Calculated values of mean nearest-neighbour distance and lattice parameter c for crystals of space group I-42d that contain sulfur

The table lists 7 crystals of space group I-42d that contain sulfur together with their mean nearest-neighbour distance and lattice parameter c, calculated with r2SCAN+D3(BJ) in the unnamed plane-wave code. The column of mean atomic masses does not derive from the calculations. It follows from the composition given by the formula.

| crystal | mean nearest-neighbour distance (Å) | mean atomic mass (u) | c (Å) |
|---|---|---|---|
| SiS2 | 2.133 | 30.7 | 8.72 |
| CuBS2 | 2.018 | 34.6 | 9.00 |
| AlCuS2 | 2.264 | 38.7 | 10.43 |
| AgGaS2 | 2.342 | 60.4 | 10.32 |
| CuInS2 | 2.342 | 60.6 | 11.08 |
| AuBS2 | 2.082 | 68.0 | 8.89 |
| InAgS2 | 2.489 | 71.7 | 11.26 |

The largest lattice parameter c in the table belongs to InAgS2, with 11.26 Å, and the smallest to SiS2, with 8.72 Å. Crystals with a larger mean nearest-neighbour distance tend to have a larger lattice parameter c as well. A counterexample is provided by SiS2 and CuBS2. The mean nearest-neighbour distance is 2.133 Å for SiS2 and 2.018 Å for CuBS2, so that of SiS2 is larger. The lattice parameter c is 8.72 Å for SiS2 and 9.00 Å for CuBS2, so that of SiS2 is smaller.